## Calculated bulk modulus, Young's modulus, formation energy and volume per atom of crystals of space group Im-3m

Below are 8 crystals of space group Im-3m with their bulk modulus, Young's modulus, formation energy and volume per atom. All values are calculated, with PBE in VASP 6.6.1.

```
crystal      bulk modulus (GPa)  Young's modulus (GPa)  formation energy (eV/atom)  volume per atom (Å³)
GeAs3                     74.41                  126.7                       0.108                20.255
MgSc3Ag4                  75.32                   75.0                      -0.254                19.978
Al3FeCo4                 185.57                  221.9                      -0.464                11.548
Al4Ni3Cu                 150.13                  180.2                      -0.557                12.370
Al4Ni3Rh                 166.53                  155.4                      -0.735                12.567
Al4RhIr3                 222.05                  267.7                      -0.979                13.669
Cs3KBr4                   12.94                   17.4                      -1.801                40.434
Ba4TiSn3O12              140.47                  226.2                      -2.401                14.293
```

In this table the largest volume per atom belongs to Cs3KBr4, with 40.434 Å³, and the smallest volume per atom to Al3FeCo4, with 11.548 Å³. Where the volume per atom is larger, the bulk modulus tends to be lower. The tendency does not hold for Al4RhIr3 and Al4Ni3Cu. The volume per atom of Al4RhIr3 is larger (13.669 Å³ against 12.370 Å³), but its bulk modulus (222.05 GPa) is higher than that of Al4Ni3Cu (150.13 GPa). Separating out the 4 crystals that contain aluminium gives a mean volume per atom of 12.538 Å³ for them and 23.740 Å³ for the rest.